Calculated density, band gap and volume per atom of crystals that contain oxygen

All the values in the table below come from calculations, not measurements: PBE in the unnamed code was used to work out the density, band gap and volume per atom of 11 crystals that contain oxygen.

```
crystal,density (g/cm³),band gap (eV),volume per atom (Å³)
Ga4O3 (Pm-3m),5.53,0.00,14.0
RuWO4 (C2/m),8.70,0.00,11.1
In6O (P-62m),6.49,0.00,25.8
BiSb2O2 (P6/mmm),5.02,0.00,32.1
SrTaO2 (P4/mmm),8.45,0.00,14.8
La2O3 (Pm-3m),5.63,0.52,19.2
CaBe2O3 (R-3m),1.90,0.75,15.5
Mg2SO (R-3m),2.95,0.95,13.6
K3TaO3 (P6_3/mmc),3.33,1.57,24.6
ZrSi2O6 (P-3m1),4.89,1.71,9.2
SrO (P4/nmm),4.75,2.53,18.1
```

The density and the band gap tend to move in opposite directions in this table, although not without exception. Compared with CaBe2O3, ZrSi2O6 has the higher density (4.89 g/cm³ against 1.90 g/cm³), yet its band gap of 1.71 eV is larger than the 0.75 eV of CaBe2O3. Keep in mind that PBE tends to give band gaps smaller than those measured.